The volume per atom and density of crystals of space group P6/mmm

Using VASP 6.6.1 with PBE, the volume per atom and density were calculated for 12 crystals of space group P6/mmm, and the results are gathered in the table. Only the mean atomic mass is not computed here. It is fixed by the formula of each crystal.

| crystal | mean atomic mass (u) | volume per atom (Å³) | density (g/cm³) |
|---|---|---|---|
| HoAuCl4 | 84.0 | 21.9 | 6.37 |
| Si5Cl | 29.3 | 16.9 | 2.88 |
| Sc2Cu3 | 56.1 | 20.7 | 4.50 |
| HfTa4F | 153.5 | 18.5 | 13.81 |
| TaPtGe4 | 111.1 | 17.3 | 10.67 |
| CaO3 | 22.0 | 21.4 | 1.71 |
| Cs2Zn | 110.4 | 65.3 | 2.81 |
| TiSe | 63.4 | 31.2 | 3.38 |
| SnSb2C3 | 66.4 | 16.4 | 6.71 |
| MgCdF4 | 35.5 | 11.7 | 5.05 |
| Mg3SnN2 | 36.6 | 14.3 | 4.25 |
| TiTa2Si3 | 82.3 | 16.6 | 8.22 |

The density spans from 1.71 g/cm³ for CaO3 up to 13.81 g/cm³ for HfTa4F. There is a general trend for the mean atomic mass to be higher where the density is higher. MgCdF4 does not fit this tendency: its density is higher than that of Cs2Zn (5.05 g/cm³ against 2.81 g/cm³), yet its mean atomic mass is lower (35.5 u against 110.4 u). A volume per atom of 65.3 Å³ for Cs2Zn, against 11.7 Å³ for MgCdF4, is why Cs2Zn ends up less dense even though its atoms are heavier. Density is mean atomic mass divided by volume per atom, and here the volume difference outweighs the mass difference. The 3 crystals that contain tantalum have a mean density of 10.90 g/cm³, compared with 4.18 g/cm³ for the rest.